We calculate the density, minimum direct gap and volume per atom of 8 crystals of space group P-43m. We use HSE06 and run the calculations in VASP. The table below shows the results.

| crystal | density (g/cm³) | minimum direct gap (eV) | volume per atom (Å³) |
|---|---|---|---|
| Ga3InSb4 | 5.54 | 0.44 | 30.36 |
| Ga3InAs4 | 5.34 | 0.92 | 24.22 |
| Ga4SbAs3 | 5.34 | 0.79 | 24.29 |
| ScGa3N4 | 5.31 | 3.74 | 12.13 |
| Ga4As3P | 5.00 | 1.65 | 22.21 |
| Mg3HgTe4 | 4.77 | 1.95 | 34.09 |
| Ga3InP4 | 4.31 | 2.06 | 21.59 |
| ScB3N4 | 3.58 | 4.85 | 7.74 |

The table shows a trend. The volume per atom is usually smaller in crystals whose minimum direct gap is larger. Ga3InAs4 has a minimum direct gap of 0.92 eV and a volume per atom of 24.22 Å³. Mg3HgTe4 has a larger minimum direct gap, 1.95 eV. Its volume per atom, 34.09 Å³, is nonetheless larger. This pair goes against the trend. The volume per atom ranges from 7.74 Å³ for ScB3N4 to 34.09 Å³ for Mg3HgTe4. Go down the group in the series Ga3InP4 21.59 Å³, Ga3InAs4 24.22 Å³, Ga3InSb4 30.36 Å³. The volume per atom goes up step by step.